Computed minimum optical phonon frequency, minimum direct gap and lattice parameter a, crystals of space group R3c that contain oxygen

The table lists the minimum optical phonon frequency, minimum direct gap and lattice parameter a of 12 crystals of space group R3c that contain oxygen, calculated with PBE in the unnamed plane-wave code.

| crystal | min. optical phonon at Γ (cm⁻¹) | minimum direct gap (eV) | a (Å) |
|---|---|---|---|
| ScInO3 | 132.5 | 2.72 | 5.459 |
| BiFeO3 | 80.5 | 1.07 | 5.620 |
| AlBiO3 | 77.0 | 3.05 | 5.424 |
| AlInO3 | 140.1 | 2.31 | 5.197 |
| FeSbO3 | 47.7 | 0.96 | 5.669 |
| LiNbO3 | 143.2 | 3.59 | 5.190 |
| AlGaO3 | 179.7 | 3.75 | 4.934 |
| ScBiO3 | 72.2 | 3.24 | 5.780 |
| YGaO3 | 154.1 | 3.56 | 5.450 |
| ZnSnO3 | 98.9 | 1.10 | 5.342 |
| GaInO3 | 126.1 | 1.56 | 5.323 |
| LiTaO3 | 134.0 | 3.82 | 5.192 |

Most crystals with a larger lattice parameter a show a lower minimum optical phonon frequency. YGaO3 departs from the tendency relative to GaInO3: a larger lattice parameter a (5.450 Å against 5.323 Å) with a higher minimum optical phonon frequency (154.1 cm⁻¹ against 126.1 cm⁻¹). AlBiO3 and YGaO3 have nearly the same lattice parameter a (5.424 Å and 5.450 Å) but clearly different minimum optical phonon frequencies (77.0 cm⁻¹ and 154.1 cm⁻¹).